**Crystals with the rock-salt structure: Fermi velocity and density of states near the Fermi level**

For 10 crystals with the rock-salt structure, we calculated the Fermi velocity and density of states near the Fermi level with PBEsol, running FLEUR MaX-R8.1. Here is what came out. All geometries come from an earlier relaxation with PBE.

| crystal | mean Fermi velocity (×10⁵ m/s) | DOS within 0.2 eV of the Fermi level (states/eV per atom) |
|---|---|---|
| TaC | 9.44 | 0.3 |
| AlSb | 8.83 | 0.6 |
| YS | 8.68 | 0.5 |
| InAs | 8.29 | 0.6 |
| ScS | 7.20 | 0.5 |
| LaS | 6.80 | 0.6 |
| NbP | 6.76 | 0.7 |
| MnTe | 5.27 | 0.6 |
| CuO | 4.59 | 0.8 |
| TbS | 0.62 | 4.8 |

As a rough rule here, the higher the Fermi velocity, the lower the density of states near the Fermi level. A case that breaks the pattern is AlSb next to ScS. Its Fermi velocity is higher, 8.83 ×10⁵ m/s compared with 7.20 ×10⁵ m/s, and still its density of states near the Fermi level is higher, 0.6 states/eV per atom compared with 0.5 states/eV per atom. Here is the Fermi velocity along one group: ScS 7.20 ×10⁵ m/s, YS 8.68 ×10⁵ m/s, LaS 6.80 ×10⁵ m/s. It neither rises nor falls all the way. At the top end of the Fermi velocity column is TaC (9.44 ×10⁵ m/s), and at the bottom end is TbS (0.62 ×10⁵ m/s).